# The elastic constant C12 and maximum zone-centre phonon frequency without LO shift of crystals that contain palladium

I used MACE with MACE-MPA-0 to calculate the elastic constant C12 and maximum zone-centre phonon frequency without LO shift for 11 crystals that contain palladium. The table gives the values I obtained. I did not calculate the mean atomic mass, since it can be worked out from the chemical formula alone.

```
crystal         structure  mean atomic mass (u)  C12 (GPa)  max. phonon at Γ, no LO shift (cm⁻¹)
Ni2PdSi6           I4/mmm                 43.59     116.38                                 321.3
Fe4Co3Pd           P4/mmm                 63.32     132.26                                 255.5
NiPdSi       half-Heusler                 64.40     128.06                                 251.3
Fe7Co3NiPd3          P4mm                 67.55      99.51                                 250.4
Mg3Pd3As4           P-43m                 69.19      68.62                                 231.6
Co3Pd2               R-3m                 77.93     126.72                                 246.4
Fe2PdRh            P4/mmm                 80.25      58.33                                 222.9
Pd4SiGe             P-6m2                 87.73     239.33                                 264.8
BaPdSe3          P6_3/mmc                 96.13      50.09                                 205.8
TaPd5               F-43m                118.84     152.49                                 334.7
ZnPdRuPb             P4mm                120.02      97.77                                 147.1
```

Crystals with a higher maximum zone-centre phonon frequency without LO shift mostly have a higher elastic constant C12 as well, though this is a tendency and not a strict rule. For Ni2PdSi6 and Fe4Co3Pd, the relation is reversed. The maximum zone-centre phonon frequency without LO shift of Ni2PdSi6 is higher (321.3 cm⁻¹ against 255.5 cm⁻¹), but its elastic constant C12 is lower (116.38 GPa against 132.26 GPa). Fe2PdRh and ZnPdRuPb also do not follow the pattern. With 222.9 cm⁻¹, Fe2PdRh has the higher maximum zone-centre phonon frequency without LO shift of the two (ZnPdRuPb has 147.1 cm⁻¹), but its elastic constant C12 is lower: 58.33 GPa for Fe2PdRh and 97.77 GPa for ZnPdRuPb. Of all the crystals in the table, TaPd5 has the highest maximum zone-centre phonon frequency without LO shift (334.7 cm⁻¹) and ZnPdRuPb the lowest (147.1 cm⁻¹).